**Crystals of space group P3m1: basal-plane product of resistivity and mean free path, basal-plane Drude plasma energy, maximum zone-centre phonon frequency without LO shift and Poisson's ratio**

This table gives basal-plane product of resistivity and mean free path, basal-plane Drude plasma energy, maximum zone-centre phonon frequency without LO shift and Poisson's ratio for 18 crystals of space group P3m1. None of these values are measured. They come from r2SCAN calculations carried out in the unnamed code.

| crystal | basal-plane product of resistivity and mean free path (×10⁻¹⁶ Ω m²) | basal-plane Drude plasma energy (eV) | max. phonon at Γ, no LO shift (cm⁻¹) | Poisson's ratio |
|---|---|---|---|---|
| HfWC | 57.6 | 1.50 | 644.3 | 0.279 |
| HfNbCN | 42.6 | 2.65 | 709.6 | 0.263 |
| TaNbC | 25.8 | 3.24 | 635.4 | 0.279 |
| ZrHfCN | 22.6 | 3.73 | 697.2 | 0.243 |
| Ta3MoC2 | 18.4 | 4.11 | 657.8 | 0.274 |
| TaWGe | 17.0 | 4.23 | 255.7 | 0.335 |
| HfMoSi | 11.8 | 4.29 | 428.9 | 0.372 |
| TaNbGe | 14.5 | 4.60 | 279.2 | 0.396 |
| ZrNbSi | 10.4 | 4.91 | 402.3 | 0.346 |
| Hf2NbC2N | 13.3 | 4.98 | 634.9 | 0.215 |
| TaVN | 10.1 | 5.06 | 573.1 | 0.288 |
| WMoB | 12.3 | 5.07 | 692.2 | 0.253 |
| TaNbN | 11.5 | 5.54 | 543.0 | 0.311 |
| TaWC | 11.6 | 5.61 | 661.2 | 0.258 |
| AgPdSnSb | 10.6 | 6.73 | 179.6 | 0.366 |
| Cu2AgRh | 6.5 | 7.24 | 245.6 | 0.351 |
| AgRhRu2 | 4.8 | 7.60 | 260.5 | 0.312 |
| AgRhIr2 | 5.3 | 7.80 | 217.7 | 0.318 |

Of all the crystals listed, TaNbGe has the highest Poisson's ratio, at 0.396. The lowest value belongs to Hf2NbC2N, at 0.215. Crystals with a higher Poisson's ratio mostly have a lower maximum zone-centre phonon frequency without LO shift, though this is a tendency and not a strict rule.

The trend does not hold for HfMoSi and AgRhIr2. The Poisson's ratio is 0.372 for HfMoSi and 0.318 for AgRhIr2, while the maximum zone-centre phonon frequency without LO shift is 428.9 cm⁻¹ and 217.7 cm⁻¹ respectively, so the maximum zone-centre phonon frequency without LO shift of HfMoSi is higher. Of the crystals in the table, 7 contain carbon. Their mean Poisson's ratio is 0.259, while the others average 0.332. Although the Poisson's ratio of HfMoSi (0.372) is close to that of AgPdSnSb (0.366), their maximum zone-centre phonon frequencies without LO shift differ clearly, at 428.9 cm⁻¹ and 179.6 cm⁻¹.